GPAW calculations with r2SCAN+D3(BJ) gave the density, lattice parameter a, band gap and shear modulus of the 9 crystals of space group P3m1 that contain tellurium in the table.

```
crystal     density (g/cm³)  a (Å)  band gap (eV)  shear modulus (GPa)
ZnHg2Te2S               7.1  4.335           0.00                12.29
HgCdTe2                 6.8  4.605           0.32                13.46
ZnCdTe2                 5.8  4.417           1.32                18.24
GaIn3Te4                5.6  4.244           0.60                14.09
LaInTe3                 5.5  4.564           0.68                12.07
ZnCd2Te2S               5.5  4.319           0.35                14.00
AlGaIn2Te4              5.2  4.178           0.85                14.71
LaAlTe3                 5.1  4.408           0.79                13.71
Zn4TeS3                 4.8  3.905           0.84                32.54
```

The highest shear modulus belongs to Zn4TeS3, at 32.54 GPa, and the lowest shear modulus to LaInTe3, at 12.07 GPa. A higher shear modulus generally goes with a larger band gap here, though not in every case. Not every pair fits. Although the shear modulus of HgCdTe2 is higher than that of LaInTe3 (13.46 GPa, 12.07 GPa), its band gap, 0.32 eV, is smaller than the 0.68 eV of LaInTe3. With almost equal shear moduli, 12.29 GPa for ZnHg2Te2S and 12.07 GPa for LaInTe3, the two crystals still differ clearly in band gap: 0.00 eV against 0.68 eV.